Values of band gaps for 7 crystals that contain oxygen are given below. They were calculated with GPAW 26.7.0 at the PW91 level. The crystal structures were relaxed beforehand with PBE. The mean atomic mass is not a calculated result. It follows from the formula.

```
crystal,structure,band gap (eV),mean atomic mass (u)
HfSnPb2O6,P4/mmm,2.405,80.76
Ta3IrO8,P2/m,0.000,71.92
MgHf2O5,Cmcm,4.811,57.66
Ni2TeO6,P4_2/mnm,0.000,37.89
ScGaO3,C2/m,3.360,32.54
VO2,rutile,0.000,27.65
TiO2,Pbcn,2.595,26.62
```

For these crystals, the mean atomic mass and the band gap appear unrelated.